Using the unnamed code at the r2SCAN level, the mean nearest-neighbour distance and formation energy were computed for 9 crystals that contain carbon, and the table below reports them. The mean atomic mass is taken from the chemical formula and does not depend on the calculations.

```
crystal              mean nearest-neighbour distance (Å)  mean atomic mass (u)  formation energy (eV/atom)
Si3C (R3m)                                         2.024                  24.1                       0.276
Mo2Si3C5 (Imm2)                                    1.920                  33.6                       0.255
GeC (I-4m2)                                        1.922                  42.3                       0.881
Zr2CN (R-3m)                                       2.321                  52.1                      -1.560
Ti3Ta3Al2C4 (P-3m1)                                2.258                  65.7                      -0.848
TiWMoC2 (R3m)                                      2.116                  70.3                      -0.288
YNbInC (P6_3mc)                                    2.486                  77.2                      -0.554
VTl2CS (P-6m2)                                     2.493                 100.8                       0.131
Hf3C2 (P4/mbm)                                     2.361                 111.9                      -0.400
```

As a broad tendency, the crystals with a larger mean nearest-neighbour distance are also the ones with a higher mean atomic mass, though not in every case. A counterexample appears with Zr2CN and TiWMoC2: with 2.321 Å against 2.116 Å, Zr2CN has the larger mean nearest-neighbour distance, and still its mean atomic mass is lower, at 52.1 u compared with 70.3 u. Of the crystals in the table, VTl2CS has the largest mean nearest-neighbour distance, at 2.493 Å, and Mo2Si3C5 the smallest mean nearest-neighbour distance, at 1.920 Å.